Each row of the table corresponds to one of 15 films with (001) faces that contain palladium and gives its surface energy and mean nearest-neighbour distance. The values were calculated with EAM using LAMMPS.

<table>
<tr><th>crystal</th><th>crystal structure</th><th>film</th><th>surface energy (J/m²)</th><th>mean nearest-neighbour distance (Å)</th></tr>
<tr><td>Ni3Pd2(001)</td><td>C2/m</td><td>10.9 Å</td><td>1.76</td><td>2.51</td></tr>
<tr><td>AuPd2(001)</td><td>Cmcm</td><td>7.9 Å</td><td>1.41</td><td>2.73</td></tr>
<tr><td>Pd2Pt3(001)</td><td>C2/m</td><td>4.4 Å</td><td>2.09</td><td>2.67</td></tr>
<tr><td>Ni2Pd(001)</td><td>C2/c</td><td>4.2 Å</td><td>1.57</td><td>2.51</td></tr>
<tr><td>Pd(001)</td><td>fcc</td><td>9.7 Å</td><td>1.36</td><td>2.70</td></tr>
<tr><td>FeCo2Pd2(001)</td><td>C2/m</td><td>10.4 Å</td><td>1.92</td><td>2.51</td></tr>
<tr><td>Au4Pd(001)</td><td>C2/m</td><td>6.0 Å</td><td>1.15</td><td>2.73</td></tr>
<tr><td>Pd3Pt2(001)</td><td>Immm</td><td>20.9 Å</td><td>1.76</td><td>2.71</td></tr>
<tr><td>AuPd(001)</td><td>P2/m</td><td>18.4 Å</td><td>1.18</td><td>2.78</td></tr>
<tr><td>Ag2Pd(001)</td><td>Immm</td><td>17.3 Å</td><td>1.13</td><td>2.80</td></tr>
<tr><td>NiPd(001)</td><td>Pmmn</td><td>10.8 Å</td><td>1.76</td><td>2.55</td></tr>
<tr><td>Pd2Pt(001)</td><td>I4/mmm</td><td>17.8 Å</td><td>1.39</td><td>2.73</td></tr>
<tr><td>Au2Pd(001)</td><td>I4/mmm</td><td>18.1 Å</td><td>1.11</td><td>2.79</td></tr>
<tr><td>Fe2CoPd(001)</td><td>Cmcm</td><td>8.1 Å</td><td>1.65</td><td>2.47</td></tr>
<tr><td>NiPd3(001)</td><td>C2/c</td><td>4.4 Å</td><td>1.53</td><td>2.59</td></tr>
</table>

As a rule, though not without exceptions, the crystals whose surface energy is higher are those whose mean nearest-neighbour distance is smaller. An example that runs the other way is Pd2Pt3(001), whose surface energy of 2.09 J/m² is higher than the 1.65 J/m² of Fe2CoPd(001), while its mean nearest-neighbour distance, 2.67 Å, is larger than the 2.47 Å found for Fe2CoPd(001). Among the crystals listed, the largest mean nearest-neighbour distance belongs to Ag2Pd(001) (2.80 Å) and the smallest mean nearest-neighbour distance to Fe2CoPd(001) (2.47 Å).